**Computed values for crystals that contain aluminium: density, mean nearest-neighbour distance and band gap**

Each row of the table is one of 8 crystals that contain aluminium. The density, mean nearest-neighbour distance and band gap are given for each. The calculations used LDA and were run in SIESTA 5.4.2.

```
crystal        structure  density (g/cm³)  mean nearest-neighbour distance (Å)  band gap (eV)
Al3RhRu2            Pmmm            8.268                                 2.56          0.000
AlAuI4              R-3m            6.727                                 2.88          0.000
Nb2AlC          P6_3/mmc            6.612                                 2.33          0.000
Al4CuRh           P4/mmm            4.712                                 2.51          0.000
Al3Ga3Sb2As3P         Cm            4.564                                 2.44          0.855
InAlN2            Pmn2_1            5.642                                 1.94          1.291
Al3GaB2N6             Cm            3.268                                 1.64          2.051
AlGa2N3            I-4m2            5.324                                 1.91          2.753
```

The mean band gap is 2.032 eV for the 3 crystals that contain nitrogen. It is 0.171 eV for the others in the table. A rough rule holds in this set. A larger band gap tends to come with a smaller mean nearest-neighbour distance. Treat it as a tendency only. The trend does not hold for every pair. Compare Al3Ga3Sb2As3P with Nb2AlC. The band gap of Al3Ga3Sb2As3P is 0.855 eV, that of Nb2AlC is 0.000 eV. But the mean nearest-neighbour distance of Al3Ga3Sb2As3P is larger, at 2.44 Å against 2.33 Å.

Expect the measured band gap to be larger than the one from LDA. That is the usual case.